Listing of band gap and mean nearest-neighbour distance for crystals that contain sulfur

The band gap and mean nearest-neighbour distance of 13 crystals that contain sulfur follow, all computed in the unnamed plane-wave code with PBE.

<table>
<tr><th>crystal</th><th>structure</th><th>band gap (eV)</th><th>mean nearest-neighbour distance (Å)</th></tr>
<tr><td>Rb4Cd2CS2</td><td>P4/mmm</td><td>0.00</td><td>3.00</td></tr>
<tr><td>GeBi2Te2S2</td><td>I-4m2</td><td>0.00</td><td>2.86</td></tr>
<tr><td>Zr4Se3S</td><td>Pm-3m</td><td>0.00</td><td>2.71</td></tr>
<tr><td>ZnCd2Se2S</td><td>I-4m2</td><td>0.77</td><td>2.54</td></tr>
<tr><td>Ti2GaCuS6</td><td>P4/mmm</td><td>0.00</td><td>2.54</td></tr>
<tr><td>In2S3</td><td>Imm2</td><td>0.78</td><td>2.46</td></tr>
<tr><td>Al2GaTe2S2</td><td>Pm</td><td>0.44</td><td>2.45</td></tr>
<tr><td>MnCr2S4</td><td>spinel</td><td>0.37</td><td>2.39</td></tr>
<tr><td>LiTi2S4</td><td>spinel</td><td>0.00</td><td>2.38</td></tr>
<tr><td>ScAgSO</td><td>I-4m2</td><td>0.29</td><td>2.35</td></tr>
<tr><td>Zr2TeSO2</td><td>P2_1</td><td>1.61</td><td>2.31</td></tr>
<tr><td>MgCu2SiS4</td><td>Pmn2_1</td><td>1.62</td><td>2.23</td></tr>
<tr><td>ZrAsPS6</td><td>Pm</td><td>1.18</td><td>2.15</td></tr>
</table>

At the top in mean nearest-neighbour distance stands Rb4Cd2CS2 with 3.00 Å, at the bottom ZrAsPS6 with 2.15 Å. Crystals with a larger mean nearest-neighbour distance tend to have a smaller band gap. Compare ZnCd2Se2S with LiTi2S4: the mean nearest-neighbour distance of ZnCd2Se2S is larger at 2.54 Å (against 2.38 Å), but its band gap of 0.77 eV is larger than the 0.00 eV of LiTi2S4.